### Table of Poisson's ratio and elastic constant C11: crystals that contain iridium

The table below lists the Poisson's ratio and elastic constant C11 of 6 crystals that contain iridium, all calculated with SevenNet-0 in SevenNet.

| crystal | Poisson's ratio | C11 (GPa) |
|---|---|---|
| ScIrSi3 (I4mm) | 0.4184 | 136.48 |
| Mn2FeIr (Heusler) | 0.3990 | 222.65 |
| KInIr (half-Heusler) | 0.2797 | 83.93 |
| Cu7Ir (P-6m2) | 0.3967 | 185.98 |
| CuIr (WC type) | 0.3801 | 405.04 |
| Ni2IrSi6 (P-3m1) | 0.4736 | 166.77 |

The elastic constant C11 and the Poisson's ratio appear to be unrelated for the crystals considered here. The elastic constant C11 is highest for CuIr and lowest for KInIr, with values of 405.04 GPa and 83.93 GPa respectively.